Calculated formation energy and volume per atom of crystals of space group P6_3/m

Here we collect calculated values of the formation energy and volume per atom for 12 crystals of space group P6_3/m. Every value comes from PET-MAD-S 1.6 calculations run in UPET.

```
crystal  formation energy (eV/atom)  volume per atom (Å³)
Si3N4                       -1.3048                 10.39
Ge3N4                       -0.1899                 12.31
Ti4Al3                      -0.3399                 16.38
Ti3S4                       -1.6963                 18.85
Si3As3N                     -0.0609                 20.51
Lu3Ru2                      -0.2868                 22.09
Ge3P4                        0.2578                 23.77
Ge3As4                       0.2341                 27.06
Sn3P4                        0.2283                 29.65
Sn3As4                       0.1590                 32.99
Ge3Sb4                       0.3145                 34.02
Sn3Sb4                       0.2323                 39.38
```

As a general trend, a crystal with a larger volume per atom tends to have a higher formation energy too. The trend does not hold for Sn3As4 and Ge3P4. Although the volume per atom of Sn3As4 is larger (32.99 Å³ against 23.77 Å³), its formation energy of 0.1590 eV/atom is lower than the 0.2578 eV/atom of Ge3P4. Of the crystals listed, Ge3Sb4 has the highest formation energy (0.3145 eV/atom) and Ti3S4 the lowest (-1.6963 eV/atom). Down the group the formation energy does not move monotonically: Sn3P4 0.2283 eV/atom, Sn3As4 0.1590 eV/atom, Sn3Sb4 0.2323 eV/atom.